Table of density, estimated Vickers hardness and transverse speed of sound for crystals of space group P3m1

For 14 crystals of space group P3m1 I calculated the density, estimated Vickers hardness and transverse speed of sound with PET-OMat-S, running the calculations in UPET. The table lists the results.

| crystal | density (g/cm³) | estimated Vickers hardness (GPa) | transverse speed of sound (km/s) |
|---|---|---|---|
| SiGeSn2 | 4.84 | 4.8 | 2.55 |
| AlGaInSb3 | 4.95 | 3.3 | 2.12 |
| Al2In4Sb3P3 | 4.60 | 4.0 | 2.40 |
| GaInAsN | 5.81 | 5.3 | 2.47 |
| Si3GeC2 | 3.80 | 8.0 | 3.74 |
| Ga5InP6 | 4.13 | 6.7 | 3.28 |
| In4As3P | 5.14 | 4.0 | 2.26 |
| GaB2Sb2As | 5.68 | 5.2 | 2.47 |
| B6Sb5P | 5.66 | 12.8 | 3.87 |
| Al3GaIn2As6 | 4.50 | 4.9 | 2.69 |
| InAlSb2 | 4.81 | 3.3 | 2.14 |
| GaIn2Sb3 | 5.34 | 2.8 | 1.87 |
| Si2SnC3 | 4.71 | 19.6 | 5.26 |
| AlIn2Sb2As | 4.97 | 3.3 | 2.09 |

Most crystals with a higher estimated Vickers hardness also come out with a higher transverse speed of sound. GaInAsN has a higher estimated Vickers hardness than Al3GaIn2As6 (5.3 GPa against 4.9 GPa), yet its transverse speed of sound is lower (2.47 km/s against 2.69 km/s). The mean estimated Vickers hardness comes to 4.2 GPa over the 9 crystals that contain indium, and to 10.1 GPa over all others. In this table Si2SnC3 reaches the highest estimated Vickers hardness, 19.6 GPa, while GaIn2Sb3 has the lowest estimated Vickers hardness, 2.8 GPa.